# Results for crystals that contain scandium: minimum direct gaps

For 11 crystals that contain scandium, the minimum direct gaps were calculated with TASK using GPAW. The results are tabulated below. The geometries came from an earlier relaxation with HSE06. Unlike the other columns, the mean atomic mass came from the formula rather than from the calculations.

```
crystal    structure  mean atomic mass (u)  minimum direct gap (eV)
Sc2AlN3         C2/c                    26                    2.440
CuScO2          R-3m                    35                    2.954
SrSc2ZrO6     P4/mmm                    36                    2.163
LuScV2O8       I-4m2                    37                    3.706
Sc2InN3         C2/c                    41                    2.337
LuScAs2O8      I-4m2                    41                    5.680
ScInO3        Pmn2_1                    42                    4.015
ScCuS2          R-3m                    43                    2.455
ScCuS2         I-42d                    43                    1.829
SrSc2HfO6     P4/mmm                    45                    2.684
ScInS2           R3m                    56                    2.162
```

The largest minimum direct gap in the table belonged to LuScAs2O8 (5.680 eV), the smallest to ScCuS2 (I-42d) (1.829 eV). Across the entries, the mean atomic mass and the minimum direct gap varied without a clear pattern between them.